**Table of minimum direct gaps for crystals of space group P3m1 that contain sulfur**

For 7 crystals of space group P3m1 that contain sulfur, the minimum direct gaps were calculated with PBEsol0, using VASP, and are listed below. All calculations start from structures relaxed earlier with PBEsol. The column of mean atomic mass is derived from the formula alone. Some of these crystals exist only on paper. Calculations like these do not show which of them can be made.

| crystal | mean atomic mass (u) | minimum direct gap (eV) |
|---|---|---|
| MgZnSeS | 50.2 | 3.7 |
| Cd2HgSeS2 | 94.8 | 1.5 |
| Zn2Cd2SeS3 | 66.3 | 2.4 |
| ScCuS2 | 43.2 | 3.3 |
| Zn2Hg2SeS3 | 88.4 | 1.5 |
| Mg2Zn2SeS3 | 44.3 | 3.6 |
| Zn2Sn2SeS3 | 67.9 | 2.6 |

The mean atomic mass and the minimum direct gap tend to move in opposite directions: where the mean atomic mass is higher, the minimum direct gap is mostly smaller. MgZnSeS and ScCuS2 depart from this tendency. The mean atomic mass of MgZnSeS is higher (50.2 u against 43.2 u), but its minimum direct gap is larger (3.7 eV against 3.3 eV).